### Values of distance to the site's neighbours and gap between filled and empty levels across tellurium-doped crystals that contain selenium

For 14 tellurium-doped crystals that contain selenium, the distance to the site's neighbours and gap between filled and empty levels were calculated with PBE using VASP and are given below.

| crystal | crystal structure | defect | mean distance to neighbours (Å) | gap between filled and empty levels (eV) |
|---|---|---|---|---|
| MgH2SeO5 | C2/c | Te-doped, cell of 36 atoms | 1.84 | 2.89 |
| Na5H7Se4O18 | P-1 | Te-doped, cell of 34 atoms | 1.85 | 2.51 |
| Mg2SeS | P-4m2 | Te-doped, cell of 32 atoms | 2.74 | 2.42 |
| MgZn4Se4S | R3m | Te-doped, cell of 30 atoms | 2.68 | 1.18 |
| GaInSeS | – | Te-doped, sheet, cell of 36 atoms | 2.81 | 1.10 |
| Zn2CdSe3 | P3m1 | Te-doped, cell of 24 atoms | 2.64 | 0.69 |
| Cd4Se3S | P-43m | Te-doped, cell of 32 atoms | 2.83 | 0.54 |
| ZnCdSe2 | P3m1 | Te-doped, cell of 36 atoms | 2.74 | 0.52 |
| Pb2SeS | R-3m | Te-doped, cell of 28 atoms | 3.21 | 0.49 |
| Hf2SnSe3S3 | – | Te-doped, sheet, cell of 27 atoms | 2.92 | 0.27 |
| Sn2SeS3 | Imm2 | Te-doped, cell of 24 atoms | 2.91 | 0.26 |
| Cd3SeS2 | C2 | Te-doped, cell of 24 atoms | 3.19 | 0.12 |
| Zn2HgSeS2 | P3m1 | Te-doped, cell of 36 atoms | 2.85 | 0.00 |
| Li4PbSe2I2 | P4/mmm | Te-doped, cell of 36 atoms | 2.85 | 0.00 |

Te-doped Pb2SeS has the largest distance to the site's neighbours in the table at 3.21 Å, while Te-doped MgH2SeO5 has the smallest at 1.84 Å. Crystals with a larger gap between filled and empty levels tend to have a smaller distance to the site's neighbours. The trend does not hold for Te-doped Pb2SeS and Te-doped Zn2HgSeS2. Although the gap between filled and empty levels of Te-doped Pb2SeS is larger (0.49 eV versus 0.00 eV), its distance to the site's neighbours, 3.21 Å, is larger than that of Te-doped Zn2HgSeS2, 2.85 Å. Averaged over the 9 crystals that contain sulfur, the distance to the site's neighbours is 2.90 Å. The remaining crystals average 2.38 Å.